**Surface energy, maximum atomic spin moment and density of states near the Fermi level of films that contain copper**

This table gives calculated surface energy, maximum atomic spin moment and density of states near the Fermi level for 14 films that contain copper. All values come from PBE calculations that we run in Quantum ESPRESSO 7.5.

| crystal | crystal structure | film | surface energy (J/m²) | max. spin moment of an atom (μB) | DOS within 0.2 eV of the Fermi level (states/eV per atom) |
|---|---|---|---|---|---|
| CrCuF4(100) | Cmmm | 13.5 Å | 0.723 | 2.82 | 0.4 |
| CoCuAg(010) | P2_1/m | 6.7 Å | 1.194 | 1.92 | 0.8 |
| CuRh2(101) | I4/mcm | 3.7 Å | 1.531 | 0.00 | 1.6 |
| AlCo2Cu2(001) | I4/mmm | 14.6 Å | 1.544 | 0.95 | 1.1 |
| CoCu(100) | C2/m | 4.1 Å | 1.578 | 1.82 | 1.0 |
| FeCu3(110) | P4/mmm | 7.2 Å | 1.670 | 2.90 | 0.6 |
| ZrTiCu2(110) | P4/mmm | 4.4 Å | 1.673 | 0.46 | 1.5 |
| Ti3Al2Cu(001) | P2/m | 13.6 Å | 1.742 | 0.63 | 0.9 |
| CoNiCuIr(110) | Pmm2 | 8.5 Å | 1.873 | 1.86 | 1.2 |
| NiCu(11-20) | R-3m | 5.0 Å | 2.013 | 0.56 | 1.3 |
| Fe2NiCu(110) | P4/mmm | 7.1 Å | 2.041 | 2.93 | 0.8 |
| Ni2Cu(11-20) | CdI2 type | 6.3 Å | 2.048 | 0.74 | 1.5 |
| CoNiCu(010) | Imm2 | 9.0 Å | 2.052 | 1.94 | 1.2 |
| NiCuRu(110) | I4mm | 7.3 Å | 2.200 | 0.84 | 1.3 |

The density of states near the Fermi level and the maximum atomic spin moment mostly move in opposite directions: a higher density of states near the Fermi level usually comes with a smaller maximum atomic spin moment. CoNiCuIr(110) does not follow this trend. Its density of states near the Fermi level is higher than that of Ti3Al2Cu(001) (1.2 states/eV per atom against 0.9 states/eV per atom), but its maximum atomic spin moment is larger (1.86 μB against 0.63 μB). The same happens with CoNiCu(010) and CoCu(100). CoNiCu(010) has the higher density of states near the Fermi level, at 1.2 states/eV per atom compared with 1.0 states/eV per atom for CoCu(100), but its maximum atomic spin moment is larger, at 1.94 μB against 1.82 μB. Of all the crystals here, CuRh2(101) shows the highest density of states near the Fermi level, at 1.6 states/eV per atom, while CrCuF4(100) shows the lowest density of states near the Fermi level, at 0.4 states/eV per atom.